A look at minimum optical phonon frequency and mean nearest-neighbour distance in crystals that contain tellurium

For 7 crystals that contain tellurium, we calculated the minimum optical phonon frequency and mean nearest-neighbour distance. The calculations used rVV10 and were carried out in the unnamed code. The mean atomic mass needs no simulation. Each formula determines it.

\begin{tabular}{lrrrr}
\hline
crystal & structure & mean atomic mass (u) & min. optical phonon at Γ (cm⁻¹) & mean nearest-neighbour distance (Å) \\
\hline
Ge2TeSe & Pmc2\_1 & 88 & 17 & 2.6685 \\
Ga4TeSe3 & P3m1 & 80 & 17 & 2.5237 \\
PbAs2Te2Se2 & R-3m & 110 & 33 & 2.9182 \\
InTe & P-6m2 & 121 & 18 & 2.8693 \\
ReTeSe & P-3m1 & 131 & 21 & 2.6216 \\
Bi2Te3 & R-3m & 160 & 38 & 3.1590 \\
WMoTe2Se2 & P3m1 & 115 & 14 & 2.6580 \\
\hline
\end{tabular}

As a rule, the mean nearest-neighbour distance is larger where the minimum optical phonon frequency is higher. ReTeSe and Ge2TeSe break the pattern. The minimum optical phonon frequency of ReTeSe, 21 cm⁻¹, is higher than the 17 cm⁻¹ of Ge2TeSe. Even so, its mean nearest-neighbour distance is smaller: 2.6216 Å against 2.6685 Å. The minimum optical phonon frequency is highest for Bi2Te3 (38 cm⁻¹) and lowest for WMoTe2Se2 (14 cm⁻¹).